We calculated the band gap, density and volume per atom of 8 crystals of two elements with revPBE+D3(BJ), using VASP, and the results are collected in the table. The column for mean atomic mass is determined by the formula alone, not by the calculations.

| crystal | mean atomic mass (u) | band gap (eV) | density (g/cm³) | volume per atom (Å³) |
|---|---|---|---|---|
| PbSe (CsCl type) | 143 | 0.0 | 9.3 | 25.4 |
| HgSe (zinc blende) | 140 | 0.0 | 7.9 | 29.2 |
| PbS (rock salt) | 120 | 0.4 | 7.7 | 25.8 |
| InSe (C2/m) | 97 | 0.5 | 6.4 | 25.1 |
| GaSb (zinc blende) | 96 | 0.2 | 5.6 | 28.4 |
| SnSe2 (P3m1) | 92 | 0.3 | 6.0 | 25.6 |
| TiC (rock salt) | 30 | 0.0 | 5.1 | 9.7 |
| CaB2 (P6/mmm) | 21 | 0.0 | 2.9 | 11.7 |

Compare PbSe with SnSe2. The volume per atom is almost equal (25.4 Å³ against 25.6 Å³), while the band gap is 0.0 eV for the one and 0.3 eV for the other. We see no systematic link between the volume per atom and the band gap among these crystals.